Films that contain germanium compared by surface energy relative to the bulk and H2, ionisation energy, minimum direct gap and electron affinity

The table lists surface energy relative to the bulk and H2, ionisation energy, minimum direct gap and electron affinity for 18 films that contain germanium. All values were calculated with PBE in GPAW.

| crystal | crystal structure | film | surface energy against bulk and H2 (J/m²) | ionisation energy (eV) | minimum direct gap (eV) | electron affinity (eV) |
|---|---|---|---|---|---|---|
| Si5Ge(11-20) | P3m1 | 3.9 Å, H-capped | 0.149 | 5.1 | 2.127 | 2.975 |
| Si3Ge(001) | Cmcm | 3.9 Å, H-capped | 0.165 | 5.1 | 2.139 | 2.951 |
| Si2GeSn(11-20) | R3m | 4.1 Å, H-capped | 0.167 | 5.0 | 1.975 | 3.097 |
| SiGeSn2(11-20) | P3m1 | 6.4 Å, H-capped | 0.164 | 5.0 | 1.685 | 3.457 |
| SiGe(100) | Pmma | 5.9 Å, H-capped | 0.229 | 4.8 | 1.567 | 3.191 |
| Si2Ge3Sn(100) | I-4m2 | 4.1 Å, H-capped | 0.263 | 4.7 | 1.385 | 3.335 |
| Si3GeSn2(010) | Cm | 6.2 Å, H-capped | 0.185 | 4.7 | 1.217 | 3.479 |
| Ge3Sn(11-20) | R3m | 6.4 Å, H-capped | 0.348 | 4.7 | 1.178 | 3.737 |
| Si3Ge2Sn(100) | Imm2 | 6.1 Å, H-capped | 0.223 | 4.6 | 1.088 | 3.533 |
| SiGe4(001) | C2/m | 16.5 Å, H-capped | 0.532 | 4.6 | 0.824 | 3.775 |
| SiGe2Sn(11-20) | R3m | 8.4 Å, H-capped | 0.240 | 4.6 | 1.160 | 3.635 |
| Si3Ge2(100) | C2/m | 17.1 Å, H-capped | 0.304 | 4.6 | 0.851 | 3.734 |
| SiGe2(100) | I-4m2 | 8.0 Å, H-capped | 0.272 | 4.6 | 1.227 | 3.339 |
| SiGe3Sn2(11-20) | P3m1 | 8.5 Å, H-capped | 0.281 | 4.6 | 0.998 | 3.760 |
| SiGe4Sn(11-20) | P3m1 | 8.3 Å, H-capped | 0.265 | 4.5 | 1.163 | 3.624 |
| SiGe5(11-20) | P3m1 | 8.1 Å, H-capped | 0.297 | 4.5 | 1.258 | 3.486 |
| Si2Ge(001) | C2/m | 13.5 Å, H-capped | 0.351 | 4.5 | 0.728 | 3.740 |
| SiGe6(100) | C2/m | 16.3 Å, H-capped | 0.432 | 4.5 | 0.794 | 3.881 |

The highest surface energy relative to the bulk and H2 belongs to SiGe4(001), at 0.532 J/m². The lowest belongs to Si5Ge(11-20), at 0.149 J/m². Sorting by electron affinity roughly sorts by surface energy relative to the bulk and H2 too. The crystals with a larger electron affinity mostly show a higher surface energy relative to the bulk and H2. Compare Si3Ge2Sn(100) with SiGe2(100). The electron affinity of Si3Ge2Sn(100) is larger, at 3.533 eV against 3.339 eV. The surface energy relative to the bulk and H2 of Si3Ge2Sn(100) is lower, at 0.223 J/m² against 0.272 J/m². This breaks the trend. The tendency also breaks for SiGeSn2(11-20) and SiGe(100). SiGeSn2(11-20) leads in electron affinity with 3.457 eV to 3.191 eV. Its surface energy relative to the bulk and H2 of 0.164 J/m² is nonetheless lower than the 0.229 J/m² found for SiGe(100). SiGe4(001) and SiGe3Sn2(11-20) match closely in electron affinity (3.775 eV, 3.760 eV). They part clearly in surface energy relative to the bulk and H2 (0.532 J/m², 0.281 J/m²).